## Table: densities of states near the Fermi level of crystals of three elements

The table below lists the densities of states near the Fermi level of 10 crystals of three elements, calculated with PBE in ABINIT. Structural relaxation was done beforehand, with PBE+D3(BJ). The mean atomic mass is determined by the formula and does not depend on the calculations.

| crystal | structure | mean atomic mass (u) | DOS within 0.2 eV of the Fermi level (states/eV per atom) |
|---|---|---|---|
| ReMoS4 | P-6m2 | 68.40 | 0.572 |
| ReSeS | P-3m1 | 99.08 | 0.635 |
| Nb2SnS6 | P-3m1 | 55.21 | 0.466 |
| Mo2PS2 | R-3m | 57.40 | 0.652 |
| YMoSe3 | P3m1 | 84.35 | 0.490 |
| TaMoS4 | P-6m2 | 67.52 | 0.388 |
| PtWS4 | P-6m2 | 84.53 | 0.519 |
| ZrTeSe | P-6m2 | 99.27 | 0.396 |
| ReMoSe4 | P-6m2 | 99.67 | 0.554 |
| NbSeS | P-3m1 | 67.98 | 0.888 |

NbSeS has the highest density of states near the Fermi level in the table, at 0.888 states/eV per atom, whereas the lowest density of states near the Fermi level belongs to TaMoS4, at 0.388 states/eV per atom. For this set of crystals, the mean atomic mass neither rises nor falls consistently with the density of states near the Fermi level.